Comparing effective hole mass, minimum direct gap and formation energy across crystals that contain scandium

All values in the table are calculated results: the effective hole mass, minimum direct gap and formation energy of 12 crystals that contain scandium, obtained with LDA in CP2K.

```
crystal	hole mass (mₑ)	minimum direct gap (eV)	formation energy (eV/atom)
ScGa2InO6 (P-3m1)	2.225	2.37	-2.505
ScGaN2 (P3m1)	2.213	2.38	-1.386
ScGaIn2O6 (R3)	1.931	2.59	-2.383
YScIn2N4 (P3m1)	1.046	0.85	-1.091
ScAl2GaN4 (P3m1)	0.682	3.02	-1.541
ScAlIn2N4 (P3m1)	0.589	1.05	-0.966
YScIn2N4 (Cm)	0.541	1.38	-1.122
YScAl2N4 (R-3m)	0.462	1.42	-1.799
Sc2AlInN4 (Pmmm)	0.396	0.69	-1.505
Sc6GaInN8 (C2/m)	0.330	0.49	-1.806
ScIn2BN4 (Cm)	0.305	0.75	-0.617
Sc2TeSeS (R3m)	0.235	1.23	-1.662
```

Looking at the effective hole mass, the two ends are ScGa2InO6 (2.225 mₑ) and Sc2TeSeS (0.235 mₑ). In general, the minimum direct gap and the effective hole mass go up together, although not in every case.

This does not hold for YScAl2N4 and YScIn2N4 (P3m1), though: the minimum direct gap of YScAl2N4 is larger (1.42 eV compared with 0.85 eV), yet its effective hole mass is smaller than that of YScIn2N4 (P3m1) (0.462 mₑ compared with 1.046 mₑ). The same thing happens with ScAl2GaN4 and ScGa2InO6. Even though ScAl2GaN4 has the larger minimum direct gap, at 3.02 eV versus 2.37 eV, its effective hole mass is smaller: 0.682 mₑ for ScAl2GaN4 and 2.225 mₑ for ScGa2InO6. On average, the effective hole mass is 1.476 mₑ for the 5 crystals that contain gallium and 0.511 mₑ for the rest. One limitation is that calculations like this say nothing about whether each crystal can be made. Some are so far only on paper.